Below you'll find the volume per atom and formation energy of 11 crystals that contain niobium. Everything was calculated in the unnamed plane-wave code at the rVV10 level. Just to be clear, the mean atomic mass comes from the formula, not from the calculations.

| crystal | structure | volume per atom (Å³) | formation energy (eV/atom) | mean atomic mass (u) |
|---|---|---|---|---|
| Nb3WTe6Se2 | P3m1 | 26.48 | -0.352 | 115.5 |
| NbSn3S8 | P-3m1 | 23.20 | -0.610 | 58.8 |
| ZrNb3S8 | P-3m1 | 20.57 | -1.258 | 52.2 |
| Nb2TeSe | P3m1 | 21.88 | -0.126 | 98.1 |
| NbMoTe4 | P-6m2 | 27.28 | -0.268 | 116.5 |
| Nb2PdSe2S4 | C2/m | 20.90 | -0.856 | 64.3 |
| NbMoSe2S2 | Pm | 20.74 | -0.872 | 68.5 |
| NbSiSnC | P3m1 | 17.25 | 0.537 | 62.9 |
| NbMoTe4 | P2_1/m | 27.00 | -0.266 | 116.5 |
| Nb3WTe4Se4 | P3m1 | 25.13 | -0.454 | 107.4 |
| Nb4Te7Se | Pm | 27.67 | -0.417 | 112.0 |

- Roughly speaking, crystals with a higher mean atomic mass tend to have a larger volume per atom too.
- NbMoSe2S2 and NbSn3S8 don't follow the trend. The mean atomic mass of NbMoSe2S2 is 68.5 u, that of NbSn3S8 58.8 u, yet NbMoSe2S2 has the smaller volume per atom: 20.74 Å³ against 23.20 Å³.
- Of all the crystals listed, Nb4Te7Se comes out with the largest volume per atom, 27.67 Å³, while NbSiSnC has the smallest, 17.25 Å³.
- Of the crystals listed, 6 contain tellurium. Their volume per atom averages 25.91 Å³, against 20.53 Å³ for the remaining ones.